Calculations with PBEsol in the unnamed plane-wave code gave the outward shift of the neighbours, maximum shift of a host atom and density of states near the Fermi level shown here for 7 point defects in crystals that contain silicon.

\begin{tabular}{lrrrrr}
\hline
crystal & crystal structure & defect & mean outward shift of neighbours (Å) & max. shift of a host atom (Å) & DOS within 0.4 eV of the Fermi level (states/eV per atom) \\
\hline
Si7C & Cm & Si-on-C antisite, −0.75\% biaxial strain in the (001) plane, cell of 32 atoms & 0.338 & 0.357 & 0.1 \\
Ti2CoNi2Si4 & P3m1 & Ni-on-Co antisite, cell of 36 atoms & 0.027 & 0.035 & 0.3 \\
TiPd5Si & P4/mmm & Ti-on-Si antisite, cell of 28 atoms & 0.049 & 0.051 & 0.4 \\
NiSi2 & I4/mcm & Ni-on-Si antisite, +0.8\% biaxial strain in the (001) plane, cell of 24 atoms & 0.102 & 0.181 & 0.3 \\
LiAlSi & P4/nmm & Li-on-Si antisite, cell of 24 atoms & 0.122 & 0.373 & 0.2 \\
NiPdSi2 & Pmn2\_1 & Si-on-Pd antisite, cell of 32 atoms & -0.014 & 0.124 & 0.3 \\
W3MoSi8 & P2/m & Si vacancy (site 1 of 4), cell of 23 atoms & -0.026 & 0.121 & 0.4 \\
\hline
\end{tabular}

Across the table, the outward shift of the neighbours ranges from -0.026 Å for the Si vacancy in W3MoSi8 to 0.338 Å for the Si-on-C antisite in Si7C. The table shows a tendency for the outward shift of the neighbours to be smaller in crystals whose density of states near the Fermi level is higher. Against the trend, the Ti-on-Si antisite in TiPd5Si, although its density of states near the Fermi level (0.4 states/eV per atom) is higher than that of the Si-on-Pd antisite in NiPdSi2 (0.3 states/eV per atom), has an outward shift of the neighbours of 0.049 Å, which is larger than the -0.014 Å of the Si-on-Pd antisite in NiPdSi2.